**Calculated band gap and volume per atom of crystals of space group R-3m**

Calculations with r2SCAN in VASP 6.6.1 were carried out for 9 crystals of space group R-3m, and the resulting band gap and volume per atom are tabulated below.

```
crystal,band gap (eV),volume per atom (Å³)
TiO2,3.2,17.71
Y2AsN,0.0,19.17
Mg,0.0,22.58
Sc2Si,0.0,23.44
LaCuTe2,1.0,29.27
K2IF,3.6,29.76
K2ICl,4.4,37.37
K2IBr,4.4,40.11
CsCl,5.4,43.24
```

With volume per atom values of 29.27 Å³ and 29.76 Å³, LaCuTe2 and K2IF are nearly matched, but the band gap of LaCuTe2 (1.0 eV) differs clearly from that of K2IF (3.6 eV). As a rule, though not without exceptions, the band gap is larger for those crystals whose volume per atom is larger. The trend does not hold for Sc2Si and TiO2: although Sc2Si has the larger volume per atom of the two (23.44 Å³ against 17.71 Å³), its band gap of 0.0 eV is smaller than the 3.2 eV of TiO2.